# Survey of films that contain magnesium: electron affinity, surface energy, band gap and ionisation energy

Calculations with PBE+D3(BJ) in SIESTA give the electron affinity, surface energy, band gap and ionisation energy of the 6 films that contain magnesium listed below.

```
crystal,crystal structure,film,electron affinity (eV),surface energy (J/m²),band gap (eV),ionisation energy (eV)
MgTe(10-10),wurtzite,15.8 Å,3.2,0.475,2.6,5.8
MgCdSeS(11-20),P3m1,4.2 Å,3.4,0.552,2.9,6.3
MgSiSb2(010),Pna2_1,4.5 Å,4.0,0.566,0.8,4.9
MgSnN2(11-20),R3m,3.4 Å,4.1,1.441,1.2,5.3
MgZnO2(10-10),R-3m,3.5 Å,3.6,2.077,1.5,5.1
MgSiO3(10-11),R-3,8.0 Å,2.1,2.216,3.2,5.3
```

MgSiO3(10-11) has the largest band gap in the table, 3.2 eV, and MgSiSb2(010) has the smallest, at 0.8 eV. There is a tendency for the electron affinity to be smaller in crystals whose band gap is larger. Compare MgCdSeS(11-20) with MgTe(10-10): a larger band gap for MgCdSeS(11-20) (2.9 eV against 2.6 eV) comes with a larger electron affinity (3.4 eV against 3.2 eV).